# Table of work function and density of states near the Fermi level for films with (110) faces

This table contains 9 films with (110) faces. Their work function and density of states near the Fermi level were not taken from experiment but calculated with PBE in GPAW. Prior to these calculations, all structures were relaxed with PBEsol.

```
crystal	crystal structure	film	work function (eV)	DOS within 0.2 eV of the Fermi level (states/eV per atom)
PbBi(110)	P4/mmm	4.9 Å	3.4	0.45
TiNb3C4(110)	–	13 Å, Ti at the surface	3.6	0.39
LaMg2Ag4Pb(110)	–	10 Å, Pb at the surface	3.7	0.32
ScHfCu2(110)	P4/mmm	11.3 Å	3.7	1.10
In4AuPt(110)	–	9 Å, Pt at the surface	4.2	0.46
Ti2AlMo(110)	Heusler	8.9 Å	4.4	1.03
BeAlB(110)	–	9 Å, Al at the surface	4.5	0.11
Rh(110)	fcc	5.3 Å	4.7	2.35
AlAuPt2(110)	–	8 Å, Al at the surface	4.9	0.42
```

The density of states near the Fermi level and the work function appear to be unrelated for the crystals listed here.